Comparison of band gap and electron affinity across films with (110) faces

Calculations with r2SCAN in VASP 6.6.1 were carried out for 8 films with (110) faces, and the resulting band gap and electron affinity are tabulated below. The calculations were performed on structures previously relaxed with PBE.

| crystal | crystal structure | film | band gap (eV) | electron affinity (eV) |
|---|---|---|---|---|
| SnO2(110) | I-42d | 10.3 Å | 2.13 | 6.1 |
| V2Mn2O7(110) | C2/m | 15.3 Å | 0.78 | 5.0 |
| AlAs(110) | zinc blende | 6.1 Å | 0.58 | 5.0 |
| Sn(110) | diamond | 9.4 Å, H-capped | 0.59 | 4.1 |
| BN(110) | zinc blende | 6.4 Å | 2.82 | 4.0 |
| InBi(110) | zinc blende | 4.8 Å | 0.93 | 3.7 |
| Mg2Pb(110) | antifluorite | 4.9 Å | 0.49 | 3.3 |
| ZnS(110) | zinc blende | 3.9 Å | 3.29 | 3.1 |

If the crystals are sorted by electron affinity, the values of band gap show no recognisable trend. The electron affinity ranges from 3.1 eV for ZnS(110) to 6.1 eV for SnO2(110).